# Volume per atom and density across crystals that contain titanium

The table lists volume per atom and density for 14 crystals that contain titanium. All values were calculated with r2SCAN in VASP 6.6.1.

| crystal | volume per atom (Å³) | density (g/cm³) |
|---|---|---|
| TiO (zinc blende) | 12.3 | 4.3 |
| TiSi3 (Fm-3m) | 14.8 | 3.7 |
| TiCo2 (cubic Laves) | 12.2 | 7.5 |
| TiAl3 (Pmmn) | 15.6 | 3.4 |
| TiAl (Amm2) | 16.1 | 3.9 |
| TiO3 (Cu3Au type) | 8.1 | 4.9 |
| TiNi (P2_1/m) | 13.6 | 6.5 |
| BaSrTi2O6 (Amm2) | 12.6 | 5.5 |
| TiTe2 (P4_2/nmc) | 27.5 | 6.1 |
| Ti3S2 (R32) | 16.5 | 4.2 |
| Ti2O3 (R-3c) | 10.4 | 4.6 |
| TiSe (zinc blende) | 23.5 | 4.5 |
| TiBe12 (P6/mmm) | 8.7 | 2.3 |
| TiRh (CsCl type) | 14.8 | 8.4 |

Is volume per atom related to density in this table? Not in any clear way. Recall the formula. Density equals mean atomic mass over volume per atom. Mass in u, volume in Å³, factor 1.6605 for g/cm³.